Below are the volume per atom and density of 15 crystals of space group P3m1. All values were calculated with MACE-MPA-0 using MACE 0.3.16.

| crystal | volume per atom (Å³) | density (g/cm³) |
|---|---|---|
| Sc4AlGaAs6 | 27.318 | 3.68 |
| AlGaBN3 | 9.392 | 4.41 |
| Mo2Si3C5 | 11.423 | 4.89 |
| SiGe11 | 23.090 | 4.96 |
| MgCd3Te4 | 36.346 | 4.98 |
| AlInSb2N4 | 16.537 | 5.54 |
| AlCo | 12.867 | 5.54 |
| Ti2CrCN2 | 9.103 | 5.71 |
| LaY3O6 | 14.545 | 5.73 |
| TiAl2CoNi2 | 12.401 | 6.21 |
| Ge2SnPb5C4 | 22.032 | 8.47 |
| InAg | 21.816 | 8.47 |
| AgAuPd2Sn | 19.594 | 10.79 |
| InAu2Pd | 18.745 | 13.62 |
| PtRhRu2 | 14.347 | 14.47 |

PtRhRu2 comes out on top for density with 14.47 g/cm³, while Sc4AlGaAs6 sits at the bottom with 3.68 g/cm³. Across these crystals, the density does not follow the volume per atom in any obvious direction. Mean atomic mass (u) divided by volume per atom (Å³) gives the density, and a factor of 1.6605 turns that into g/cm³.